We calculated the minimum optical phonon frequency and band gap of 10 crystals that contain silver. The method was PBE, and the program was VASP 6.6.1.

\begin{tabular}{lrr}
\hline
crystal & min. optical phonon at Γ (cm⁻¹) & band gap (eV) \\
\hline
ZrAlAg2BO6 (R3m) & -223 & 0.9 \\
TaNbAg2O6 (R-3) & -140 & 1.5 \\
CuAg3Cl4 (P-43m) & 27 & 0.5 \\
GaAgTe2 (I-42d) & 30 & 0.2 \\
NbAg3Se4 (P-43m) & 41 & 1.4 \\
In2NiAg (F-43m) & 54 & 0.0 \\
Ag3Sn (Cu3Au type) & 79 & 0.0 \\
MgHfTlAg (F-43m) & 87 & 0.0 \\
Mg2AgPd (P4/mmm) & 94 & 0.0 \\
LiGa2Ag (Heusler) & 113 & 0.0 \\
\hline
\end{tabular}

The band gap generally decreases with increasing minimum optical phonon frequency. This holds for most, though not necessarily all, of the crystals. An example against the trend is NbAg3Se4. Its minimum optical phonon frequency of 41 cm⁻¹ exceeds the 27 cm⁻¹ of CuAg3Cl4. Its band gap of 1.4 eV is nonetheless larger than that of CuAg3Cl4, which is 0.5 eV. Measured band gaps are usually larger than those obtained with PBE. Imaginary phonon frequencies appear in the table as negative values. A structure with at least one of them is not stable in this form.